# Calculated defect formation energy and maximum shift of a host atom of antimony interstitials

The table lists the defect formation energy and maximum shift of a host atom of 8 antimony interstitials, calculated with r2SCAN in VASP.

| crystal | crystal structure | defect | defect formation energy (eV) | max. shift of a host atom (Å) |
|---|---|---|---|---|
| GaBSb2 | P-4m2 | Sb interstitial, cell of 33 atoms | 3.20 | 1.5 |
| Al5GaSb6 | P3m1 | Sb interstitial, cell of 37 atoms | 3.44 | 1.4 |
| Al4GaSb5 | Imm2 | Sb interstitial, cell of 31 atoms | 3.56 | 1.8 |
| Al5SbAs2P2 | Imm2 | Sb interstitial, cell of 31 atoms | 4.20 | 1.1 |
| Ga7SbAs5P | R3m | Sb interstitial, cell of 43 atoms | 4.37 | 1.9 |
| InB4Sb4P | I-4 | Sb interstitial, cell of 31 atoms | 5.31 | 1.8 |
| Zr4GeSb7 | Pm | Sb interstitial, cell of 25 atoms | 5.61 | 2.2 |
| LaSb | rock salt | Sb interstitial, cell of 33 atoms | 6.17 | 0.3 |

In this table the maximum shift of a host atom and the defect formation energy show no clear relation. Of the crystals listed, the Sb interstitial in Zr4GeSb7 has the largest maximum shift of a host atom (2.2 Å) and the Sb interstitial in LaSb the smallest (0.3 Å). The pure elements serve as the reference for exchanged atoms in the defect energies, all defects being neutral.